# Calculated surface energy and mean nearest-neighbour distance of films with (101) faces

The surface energy and mean nearest-neighbour distance of 13 films with (101) faces were computed with GPAW, using PBEsol, and are shown in the following table.

\begin{tabular}{lrrrr}
\hline
crystal & crystal structure & film & surface energy (J/m²) & mean nearest-neighbour distance (Å) \\
\hline
SrCaF4(101) & P4/mmm & 12.9 Å & 0.4 & 2.38 \\
In(101) & I4/mmm & 10.8 Å & 0.4 & 3.21 \\
Bi2TeO2(101) & I4/mmm & 11.4 Å & 0.5 & 2.40 \\
ZnGa2S4(101) & I-42m & 9.3 Å & 0.7 & 2.24 \\
PtGe4(101) & P4/nbm & 5.7 Å & 0.8 & 2.51 \\
CoPtSi4(101) & P4/mmm & 12.8 Å & 1.3 & 2.33 \\
Al2Cu(101) & I4/mcm & 5.6 Å & 1.3 & 2.47 \\
BaRu2As2(101) & I4/mmm & 11.8 Å & 1.4 & 2.59 \\
LaCo2P2(101) & I4/mmm & 7.1 Å & 1.5 & 2.31 \\
GeO2(101) & rutile & 9.7 Å & 1.7 & 1.83 \\
Zr2Fe(101) & I4/mcm & 4.2 Å & 1.9 & 2.43 \\
SiO2(101) & rutile & 9.0 Å & 2.2 & 1.70 \\
NiW2(101) & I4/mmm & 8.9 Å & 3.3 & 2.52 \\
\hline
\end{tabular}

We see no clear connection between the mean nearest-neighbour distance and the surface energy of these crystals. With a mean nearest-neighbour distance of 2.40 Å for Bi2TeO2(101) and 2.43 Å for Zr2Fe(101), the two are almost equal in mean nearest-neighbour distance. Their surface energy, however, differs clearly: 0.5 J/m² against 1.9 J/m².